Selected point defects in crystals that contain sodium: calculated change in volume per atom, substitution energy and distance to the site's neighbours

Listed below are 15 point defects in crystals that contain sodium with their change in volume per atom, substitution energy and distance to the site's neighbours. All values were computed with PET-OMat-S+D3(BJ) using UPET 0.3.1.

```
crystal        crystal structure                                                                defect  change in volume (%)  substitution energy (eV)  mean distance to neighbours (Å)
KNaTaNbO6                   Pmmm                                            Sn-doped, cell of 40 atoms                  0.56                     4.467                           2.0518
Na2HCl                      R-3m  Te-doped, −0.8% biaxial strain in the (0001) plane, cell of 28 atoms                  1.77                     4.071                           2.9042
NaBr                   rock salt                                            Hg-doped, cell of 32 atoms                  2.55                     3.424                           3.1019
NaSrIn3P4                  P-43m                                            Pb-doped, cell of 36 atoms                  3.01                     2.343                           2.6635
RbNaH2O2                      Pm                                            Ag-doped, cell of 36 atoms                 -4.16                     2.006                           2.1995
Na3Bi                      Fm-3m                                            Ge-doped, cell of 32 atoms                 -1.48                     1.499                           3.1151
Na4AgCl5                    Immm                                             I-doped, cell of 30 atoms                  3.24                     1.034                           2.9925
Na2CO3                      C2/m                                            Al-doped, cell of 48 atoms                  4.23                     0.568                           1.6820
NaSi                        C2/c                                            Sb-doped, cell of 32 atoms                  1.92                     0.186                           2.7001
Na3AgO                     Pm-3m                                            Cd-doped, cell of 35 atoms                  0.89                     0.020                           3.3307
NaLaO2                      R-3m                                            Li-doped, cell of 28 atoms                 -0.97                    -0.043                           2.5251
Na3Sb                   P6_3/mmc                                            Sr-doped, cell of 24 atoms                  2.74                    -0.367                           3.4726
Na3CaYSe4                  P-43m                                            La-doped, cell of 36 atoms                  1.47                    -0.459                           2.9118
Na2AlInSi4O12                 C2                                            Sr-doped, cell of 40 atoms                  1.64                    -1.151                           2.4981
K3NaS2O8                   P-3m1                                            Sr-doped, cell of 42 atoms                 -0.76                    -1.502                           2.4293
```

Al-doped Na2CO3 has the largest change in volume per atom in the table, 4.23 %. The smallest is that of Ag-doped RbNaH2O2, -4.16 %. No trend linking change in volume per atom to distance to the site's neighbours is evident in the data.

The defect energies given are for neutral defects, with atoms exchanged with the pure elements.